Calculated band gaps for crystals of four elements

For 13 crystals of four elements I calculated the band gaps with PBEsol, using CP2K. The results are in the table below. Structure relaxation was done earlier with r2SCAN, and I kept those structures here. The mean atomic mass is not a calculated result. It follows from the formula. PBEsol usually underestimates band gaps relative to measurement.

```
crystal              mean atomic mass (u)  band gap (eV)
BaZr2PbO6 (Cm)                         62          3.405
NaLaTi2O6 (P4/mmm)                     35          1.872
ZnCu2GeSe4 (I-42m)                     73          0.000
ZrHfTi2O8 (I-4)                        41          3.182
Si4GeSnO12 (C2)                        28          3.931
Ca2IrSnO6 (P4/mmm)                     49          0.000
K2PO3F (Pnma)                          25          4.622
ZrSn2Pb3O9 (Pmm2)                      73          1.520
HfNbCr2Mo4 (P4/mmm)                    95          0.000
TiTaCo3Ru3 (P-4m2)                     89          0.000
Si2GeSnO8 (Pm)                         31          2.332
Al4CuAgPt2 (Cmmm)                      84          0.000
HfVIr2O8 (C222)                        62          0.000
```

For the crystals that contain oxygen, 9 in all, the band gap averages 2.318 eV. For the remaining ones it averages 0.000 eV. Sorting by band gap puts the crystals roughly, but not exactly, in order of falling mean atomic mass. One case against the trend: for ZrSn2Pb3O9 the band gap is 1.520 eV and the mean atomic mass is 73 u, for Ca2IrSnO6 the band gap is 0.000 eV and the mean atomic mass is 49 u. The larger band gap here comes with the higher mean atomic mass. A further case is BaZr2PbO6 compared with NaLaTi2O6. Its band gap is larger (3.405 eV versus 1.872 eV), and still the mean atomic mass comes out higher for BaZr2PbO6, at 62 u against 35 u for NaLaTi2O6.